Calculations with PET-OMAD-S, run in UPET 0.3.1, supply the longitudinal speed of sound, Debye temperature and Young's modulus of the 12 crystals that contain arsenic in the table.

| crystal | longitudinal speed of sound (km/s) | elastic Debye temperature (K) | Young's modulus (GPa) |
|---|---|---|---|
| Al2BAs2P (Imm2) | 6.51 | 464.22 | 127 |
| Al5InAsP5 (R3) | 6.44 | 418.22 | 97 |
| Ga2AsN (P-4m2) | 5.68 | 425.34 | 155 |
| NiAs2 (Pa-3) | 5.11 | 358.14 | 140 |
| Ga3As2P (I-4m2) | 4.92 | 330.29 | 97 |
| Al4Sb3As (P-43m) | 4.79 | 297.48 | 77 |
| AlGa2In2As3P2 (Cm) | 4.76 | 301.22 | 84 |
| Ga7Sb3As3P (P1) | 4.42 | 289.35 | 87 |
| Cu2As (P4/nmm) | 4.34 | 261.89 | 78 |
| Al2In4SbAs5 (Cm) | 4.19 | 250.24 | 68 |
| CdGeAs2 (Aem2) | 3.99 | 234.80 | 62 |
| LaSb2As3 (P-6m2) | 3.86 | 221.55 | 66 |

As a rule, the crystals with the higher Debye temperature also show the higher Young's modulus. Compare Al2BAs2P with Ga2AsN: the Debye temperature of Al2BAs2P, 464.22 K, exceeds that of Ga2AsN, 425.34 K, yet the Young's modulus of Al2BAs2P, 127 GPa, is lower than the 155 GPa of Ga2AsN. At the top of the range in Young's modulus stands Ga2AsN with 155 GPa. At the bottom stands CdGeAs2 with 62 GPa.